### Computed maximum atomic spin moment and gap between filled and empty levels, point defects in crystals that contain nitrogen

Here we list 13 point defects in crystals that contain nitrogen together with their maximum atomic spin moment and gap between filled and empty levels. The values are results of MS2 calculations that we run in VASP 6.6.1. We take the structures from an earlier relaxation with r2SCAN.

```
crystal	crystal structure	defect	max. spin moment of an atom (μB)	gap between filled and empty levels (eV)
Si2N2O	Cmc2_1	B-doped, cell of 30 atoms	0.317	0.33
AlBN2	Pm	C-doped, cell of 32 atoms	0.317	0.68
AlGa5N6	R3	10% Fe	3.885	1.56
Si5Ge7N16	P1	N interstitial, cell of 29 atoms	0.340	1.26
GaBPN	Pmn2_1	Mn-doped, cell of 32 atoms	1.793	0.63
BN	–	B vacancy, sheet, cell of 31 atoms	0.582	0.11
SiGe2Sn3N8	Imm2	Ga-doped, cell of 28 atoms	0.098	0.00
Si3N4	P31c	C-doped, cell of 28 atoms	0.368	1.69
YScInN3	P3m1	Y vacancy, cell of 23 atoms	0.353	0.00
MgSiN2	I-42d	Sb-doped, cell of 40 atoms	0.223	0.00
Ba2H3NO6	P-62m	K-doped, cell of 24 atoms	0.132	0.00
Si5GeN8	I-4	10% Al	0.071	0.00
Al5Ga3N8	Pm	Mg-doped, cell of 32 atoms	0.272	0.00
```

The table shows a tendency for gap between filled and empty levels and maximum atomic spin moment to rise together. One departure is seen for C-doped AlBN2, whose gap between filled and empty levels of 0.68 eV is larger than the 0.11 eV of the B vacancy in BN, while its maximum atomic spin moment of 0.317 μB is smaller than the 0.582 μB of the B vacancy in BN. We see the same break for B-doped Si2N2O compared with the Y vacancy in YScInN3. The gap between filled and empty levels of B-doped Si2N2O is larger, at 0.33 eV against 0.00 eV for the Y vacancy in YScInN3, while its maximum atomic spin moment is smaller, at 0.317 μB against 0.353 μB.